Point defects in crystals that contain tellurium: calculated distance to the site's neighbours and maximum gap near the Fermi level

Table 1 lists the distance to the site's neighbours and maximum gap near the Fermi level of 15 point defects in crystals that contain tellurium. I calculated all values with PBE in the unnamed code.

```
crystal	crystal structure	defect	mean distance to neighbours (Å)	max. gap near the Fermi level (eV)
ZnCd3Te2Se2	P3m1	Cu-doped, cell of 32 atoms	2.563	0.27
Cd2TeSe	R3m	As-doped, cell of 28 atoms	2.614	0.28
SnPbTeS	R3m	I-doped, cell of 28 atoms	3.398	0.31
Sb2Te2Se	–	Bi-doped, sheet, cell of 35 atoms	3.134	0.31
Sr2NiTeO6	I4/m	La-doped, cell of 50 atoms	2.620	0.32
CdHg4TeSe4	Imm2	Sb-doped, cell of 30 atoms	2.814	0.32
Zn2Cd2TeSe3	Pmm2	Sb-doped, cell of 32 atoms	2.673	0.37
HgTe	P3_221	As-doped, cell of 24 atoms	2.574	0.41
NbWTe4	–	Sb-doped, sheet, cell of 36 atoms	2.801	0.46
TeSe5	P1	P-doped, cell of 30 atoms	2.302	0.60
CdHg2Te3	C2	Mg-doped, cell of 24 atoms	2.808	0.68
Sb2Te3	–	3.7% As, sheet	2.982	0.77
Zn2TeSe	P-4m2	S-doped, cell of 32 atoms	2.400	0.89
ZnTe	zinc blende	B-doped, cell of 32 atoms	2.405	0.92
Cs2MnTe2	C2/c	Rb-doped, cell of 30 atoms	4.006	1.84
```

Of the crystals in the table, Rb-doped Cs2MnTe2 has the largest maximum gap near the Fermi level, 1.84 eV, and Cu-doped ZnCd3Te2Se2 has the smallest, 0.27 eV. Across this set, the maximum gap near the Fermi level does not follow the distance to the site's neighbours in any clear way.